Crystals that contain antimony: volume per atom and formation energy

For 11 crystals that contain antimony, the volume per atom and formation energy were calculated with PET-MAD-S 1.6 using UPET. The results are given in the table.

| crystal | volume per atom (Å³) | formation energy (eV/atom) |
|---|---|---|
| Ga2BiSb (P-4m2) | 30.49 | -0.1288 |
| AgSbS2 (R-3m) | 21.32 | -0.2169 |
| Ga6SbPS4 (C2/m) | 18.70 | -0.3535 |
| LaPd2Sb2 (P4/nmm) | 22.91 | -0.9479 |
| AlBSb2 (R3m) | 23.61 | 0.2314 |
| Sc2GaB3Sb6 (P3m1) | 23.54 | 0.1338 |
| MgSiSb2 (Pna2_1) | 30.25 | -0.1030 |
| AlGa2In3Sb4P2 (C2) | 28.71 | -0.2667 |
| Ga2SbCl (R-3m) | 24.42 | -0.1802 |
| In3Au3Sb2N2 (P4mm) | 20.71 | 0.4784 |
| SrPd2SbAs (I4mm) | 21.82 | -0.8168 |

Sorting the crystals by volume per atom does not produce any clear ordering in formation energy. The volume per atom ranges from 18.70 Å³ for Ga6SbPS4 to 30.49 Å³ for Ga2BiSb. It cannot be concluded from these calculations that all of the crystals can be made. Some have not been realized outside computation.